Screening results: maximum atomic spin moment, volume per atom and band gap on the k-point mesh for crystals that contain strontium

This table brings together the maximum atomic spin moment, volume per atom and band gap on the k-point mesh of 14 crystals that contain strontium. The numbers come from calculations with PBE+U in VASP 6.6.1. Gaps under 0.1 eV are given as zero. Mean atomic masses are included for reference. They come from the formulas, not from the calculations. Calculations like these don't tell us whether all of these crystals can actually be made, and some of them exist only on paper.

<table>
<tr><th>crystal</th><th>structure</th><th>max. spin moment of an atom (μB)</th><th>volume per atom (Å³)</th><th>mean atomic mass (u)</th><th>gap on the k-point mesh (eV)</th></tr>
<tr><td>Sr4Gd3Cu3</td><td>P6_3mc</td><td>7.1</td><td>32.8</td><td>101</td><td>0.00</td></tr>
<tr><td>Sr2GdMoO6</td><td>P2_1/c</td><td>6.8</td><td>14.6</td><td>52</td><td>1.31</td></tr>
<tr><td>SrMnCr4O8</td><td>Imm2</td><td>4.7</td><td>13.4</td><td>34</td><td>0.61</td></tr>
<tr><td>Sr4La2Mn6O13</td><td>Fmmm</td><td>4.4</td><td>15.4</td><td>47</td><td>0.00</td></tr>
<tr><td>Sr2FeBiO6</td><td>I4/mmm</td><td>4.2</td><td>13.9</td><td>54</td><td>0.32</td></tr>
<tr><td>Sr2FeO3F</td><td>P4/nmm</td><td>4.2</td><td>14.5</td><td>43</td><td>2.88</td></tr>
<tr><td>SrCr2Ga2O7</td><td>C2/c</td><td>2.9</td><td>14.7</td><td>37</td><td>1.68</td></tr>
<tr><td>Sr4Cr6MoO16</td><td>C2</td><td>2.9</td><td>18.1</td><td>38</td><td>1.39</td></tr>
<tr><td>BaSr3Cr4O12</td><td>P1</td><td>2.1</td><td>11.9</td><td>40</td><td>0.71</td></tr>
<tr><td>Sr3CrO5</td><td>I4/mcm</td><td>1.9</td><td>15.4</td><td>44</td><td>1.56</td></tr>
<tr><td>SrNiSi2O6</td><td>C2/c</td><td>1.8</td><td>11.8</td><td>30</td><td>4.51</td></tr>
<tr><td>Sr4NiMoO8</td><td>Cmmm</td><td>1.8</td><td>14.2</td><td>45</td><td>1.68</td></tr>
<tr><td>Sr2VP2O9</td><td>Cc</td><td>1.1</td><td>12.5</td><td>31</td><td>1.55</td></tr>
<tr><td>SrLi2V2O7</td><td>Cmcm</td><td>0.0</td><td>10.7</td><td>26</td><td>0.46</td></tr>
</table>

As a rule, though not without exceptions, a crystal with a higher mean atomic mass in this table also has a larger maximum atomic spin moment. Not every crystal fits, though. Sr4NiMoO8 has a mean atomic mass of 45 u against 34 u for SrMnCr4O8, but its maximum atomic spin moment, at 1.8 μB, is smaller than the 4.7 μB of SrMnCr4O8. Among these crystals, Sr4Gd3Cu3 has the largest maximum atomic spin moment, at 7.1 μB, while SrLi2V2O7 has the smallest maximum atomic spin moment, at 0.0 μB.